Calculations with r2SCAN in VASP gave the distance to the site's neighbours and change in volume per atom of the 20 point defects in crystals that contain germanium in this table.

```
crystal     crystal structure                                          defect  mean distance to neighbours (Å)  change in volume (%)
Ba2Ge                    Pnma                                        12.5% Sr                             3.28                −1.623
Si2GeSnC2                P3m1                       P-doped, cell of 24 atoms                             2.38                 4.741
ZnCu2GeTe4              I-42m                      Ga-doped, cell of 32 atoms                             2.66                 0.914
Si5GeN8                    Cc                      Al-doped, cell of 28 atoms                             1.83                 1.705
Ge3Sn                   P-6m2                                        12.5% In                             2.64                −0.098
Si6Ge                     R3m                       C-doped, cell of 42 atoms                             2.00                −3.124
Ta5Ge3                 I4/mcm                                        16.7% As                             2.80                −0.145
Si2GeN4                   R3m                       C-doped, cell of 28 atoms                             1.95                 1.142
Si3Ge3N8                   P3                      Sn-doped, cell of 28 atoms                             2.00                 2.518
Ge5Sn3                     Pm                                        16.7% Sb                             2.73                 1.551
GeSn                     P3m1  25% In, +1% biaxial strain in the (0001) plane                             2.79                 1.472
SiGe5Sn2                 P3m1                      Sb-doped, cell of 32 atoms                             2.75                 2.285
Si9Ge                      Cm                      Ga-doped, cell of 30 atoms                             2.39                 0.452
PdIrGe                 P4/nmm                      Ga-doped, cell of 24 atoms                             2.50                 0.002
ZnGeAs2                 I-42d                      Al-doped, cell of 32 atoms                             2.47                 1.304
Co4Si3Ge                   R3                      Cu-doped, cell of 32 atoms                             2.57                 0.896
Si3Ge                   P-6m2                                         4.17% P                             2.39                −0.324
NbGeC2                   P3m1                                        8.33% Ta                             2.06                −0.033
NiRuGe2                Pmn2_1                      Ir-doped, cell of 32 atoms                             2.50                 0.454
Ti2Pt2SiGe             Pmn2_1                      Ga-doped, cell of 24 atoms                             2.63                 0.670
```

At 3.28 Å, the distance to the site's neighbours of Ba2Ge with 12.5% Sr is the largest. At 1.83 Å, that of Al-doped Si5GeN8 is the smallest. No clear link between change in volume per atom and distance to the site's neighbours appears in these data.